**Calculated maximum gap near the Fermi level, change in volume per atom and distance to the site's neighbours for point defects in crystals that contain selenium**

This table collects calculated values for 10 point defects in crystals that contain selenium. The properties shown are maximum gap near the Fermi level, change in volume per atom and distance to the site's neighbours, and every value comes from vdW-DF-cx calculations in SIESTA 5.4.2.

```
crystal     crystal structure                                             defect  max. gap near the Fermi level (eV)  change in volume (%)  mean distance to neighbours (Å)
Cd2TeSe                   R3m                          S-doped, cell of 28 atoms                                0.20                 -0.97                            2.560
In2SeS                    R3m                         As-doped, cell of 28 atoms                                0.21                  0.49                            2.637
Al4Se3S                   R3m                         Ga-doped, cell of 32 atoms                                1.14                 -0.06                            2.505
HfSeS                    P3m1   11.1% Ga, +1% biaxial strain in the (0001) plane                                0.40                 -0.74                            2.600
Zn4CdSe2S3                R3m                         As-doped, cell of 30 atoms                                1.06                 -0.26                            2.402
Mg5ZnSe6                 Cmmm                                           8.33% Br                                0.96                  1.65                            2.881
Mg4TeSeS2                P3m1   12.5% As, −2% biaxial strain in the (0001) plane                                1.71                  0.70                            2.545
Zn2SeS                   P3m1                                           5.56% Al                                1.28                  1.63                            2.373
ZrSe2               CdI2 type  25% Lu, +0.75% biaxial strain in the (0001) plane                                0.29                 -0.76                            2.752
W2TeSe3                  P3m1                                           16.7% Sb                                0.80                 -0.38                            2.812
```

There is a tendency in the table: where the maximum gap near the Fermi level is larger, the change in volume per atom is usually larger as well. It is a tendency, not a strict law, so some crystals may not follow it. One exception is given by W2TeSe3 with 16.7% Sb and As-doped In2SeS, with values of maximum gap near the Fermi level of 0.80 eV and 0.21 eV and values of change in volume per atom of -0.38 % and 0.49 %. Here the crystal with the larger maximum gap near the Fermi level, W2TeSe3 with 16.7% Sb, has the smaller change in volume per atom. The maximum gap near the Fermi level spans a range from 0.20 eV for S-doped Cd2TeSe up to 1.71 eV for Mg4TeSeS2 with 12.5% As. These are the smallest and largest values in the table.